The table lists the Fermi velocity and density of states near the Fermi level of 11 crystals that contain platinum, calculated with MS2 in VASP 6.6.1. Before these calculations, the crystal structures were relaxed with PBEsol. Unlike the other columns, the mean atomic mass comes from the formula alone, not from the calculations.

```
crystal	structure	mean Fermi velocity (×10⁵ m/s)	mean atomic mass (u)	DOS within 0.2 eV of the Fermi level (states/eV per atom)
CoPt	R-3m	4.05	127.01	1.1
NiPt	R-3m	6.69	126.89	0.5
FePt	R-3m	4.89	125.46	0.7
FePt	CsCl type	3.96	125.46	0.9
YZnPt	I4mm	5.27	116.46	0.4
Cu2PtRh	P4/mmm	3.01	106.27	1.0
CoNiPtRu	Pmmm	3.23	103.44	1.0
Cu3Pt	R-3m	8.74	96.43	0.3
CoNiCuPt	Pmmm	4.71	94.06	0.6
Al2PtRh	P4/mmm	6.02	87.99	0.4
ZnPtP2	R3m	6.54	80.60	0.4
```

As a rule, the density of states near the Fermi level is lower where the Fermi velocity is higher. NiPt runs against this tendency: its Fermi velocity is higher than that of YZnPt (6.69 ×10⁵ m/s against 5.27 ×10⁵ m/s), yet its density of states near the Fermi level is higher (0.5 states/eV per atom against 0.4 states/eV per atom). On average, the Fermi velocity is 4.00 ×10⁵ m/s for the 3 crystals that contain cobalt and 5.64 ×10⁵ m/s for the rest.